Distance to the site's neighbours, density of states near the Fermi level, maximum atomic spin moment and change in volume per atom across cobalt-doped crystals

So what we're looking at is distance to the site's neighbours, density of states near the Fermi level, maximum atomic spin moment and change in volume per atom for 11 cobalt-doped crystals, all calculated with r2SCAN+rVV10 in the unnamed code.

| crystal | crystal structure | defect | mean distance to neighbours (Å) | DOS within 0.4 eV of the Fermi level (states/eV per atom) | max. spin moment of an atom (μB) | change in volume (%) |
|---|---|---|---|---|---|---|
| MnNi | CsCl type | Co-doped, cell of 32 atoms | 2.51 | 0.53 | 3.819 | -0.890 |
| Fe3Ge | Fm-3m | Co-doped, cell of 32 atoms | 2.46 | 0.72 | 2.735 | -0.005 |
| GaFe3 | Fm-3m | Co-doped, cell of 32 atoms | 2.47 | 0.74 | 2.720 | -0.136 |
| SnO | P4/nmm | Co-doped, cell of 32 atoms | 1.99 | 0.04 | 2.529 | -0.981 |
| NbN | NiAs type | Co-doped, cell of 48 atoms | 2.22 | 0.21 | 2.223 | -0.537 |
| Rh | fcc | Co-doped, cell of 27 atoms | 2.65 | 1.31 | 2.184 | -0.529 |
| Au | fcc | Co-doped, cell of 27 atoms | 2.84 | 0.47 | 2.137 | -1.049 |
| AlNi | CsCl type | Co-doped, cell of 32 atoms | 2.47 | 0.46 | 2.051 | -0.381 |
| NaTiO2 | R3m | Co-doped, cell of 28 atoms | 2.18 | 0.20 | 2.014 | 0.763 |
| PtMo3 | Pm-3n | Co-doped, cell of 32 atoms | 2.73 | 0.95 | 1.848 | -0.679 |
| ZrNi2Si2 | I4/mmm | Co-doped, cell of 25 atoms | 2.25 | 0.52 | 1.119 | -0.019 |

The density of states near the Fermi level spans from 0.04 states/eV per atom for Co-doped SnO up to 1.31 states/eV per atom for Co-doped Rh. If you sort by distance to the site's neighbours, you'll see that the density of states near the Fermi level mostly goes up along with it, so a larger distance to the site's neighbours tends to come with a higher density of states near the Fermi level. Against the trend, Co-doped Au has a larger distance to the site's neighbours than Co-doped GaFe3, 2.84 Å against 2.47 Å, and a density of states near the Fermi level that is lower, 0.47 states/eV per atom against 0.74 states/eV per atom. Another case of the same kind is Co-doped AlNi next to Co-doped ZrNi2Si2. Here Co-doped AlNi sits at 2.47 Å in distance to the site's neighbours and Co-doped ZrNi2Si2 at 2.25 Å, so Co-doped AlNi is the one whose distance to the site's neighbours is larger. Even so, Co-doped AlNi has a density of states near the Fermi level of 0.46 states/eV per atom, which is lower than the 0.52 states/eV per atom of Co-doped ZrNi2Si2.